### A look at minimum direct gap and electron affinity in films with (10-10) faces

Each of the 12 films with (10-10) faces in this table comes with its minimum direct gap and electron affinity, as calculated with r2SCAN in VASP. The atomic positions and cell shapes come from an earlier relaxation with PBE.

| crystal | crystal structure | film | minimum direct gap (eV) | electron affinity (eV) |
|---|---|---|---|---|
| C(10-10) | P6_3/mmc | 4.4 Å, H-capped | 3.0 | 0.627 |
| LiCl(10-10) | wurtzite | 13.6 Å | 6.5 | 1.375 |
| SiC(10-10) | wurtzite | 16.1 Å, H-capped | 3.3 | 2.177 |
| BN(10-10) | wurtzite | 19.9 Å | 5.2 | 2.290 |
| ZnS(10-10) | – | 13 Å, S at the surface | 2.7 | 3.589 |
| Zn4SeS3(10-10) | – | 13 Å, Se at the surface | 2.2 | 3.623 |
| ScAlN2(10-10) | R-3m | 5.3 Å | 1.0 | 3.641 |
| GaN(10-10) | wurtzite | 11.2 Å | 1.8 | 4.082 |
| CdTe(10-10) | wurtzite | 16.2 Å | 1.5 | 4.090 |
| PbS(10-10) | P6_3mc | 14.2 Å | 0.9 | 4.107 |
| AlGa2In3N6(10-10) | P31m | 10.1 Å | 1.1 | 4.449 |
| CdSe(10-10) | wurtzite | 11.4 Å | 1.5 | 4.456 |

CdSe(10-10) has the largest electron affinity in the table, at 4.456 eV, and C(10-10) the smallest, at 0.627 eV. A larger electron affinity mostly comes with a smaller minimum direct gap. Compare CdSe(10-10) with ScAlN2(10-10). CdSe(10-10) has a larger electron affinity, 4.456 eV against 3.641 eV, and still its minimum direct gap, at 1.5 eV, is larger than that of ScAlN2(10-10), at 1.0 eV.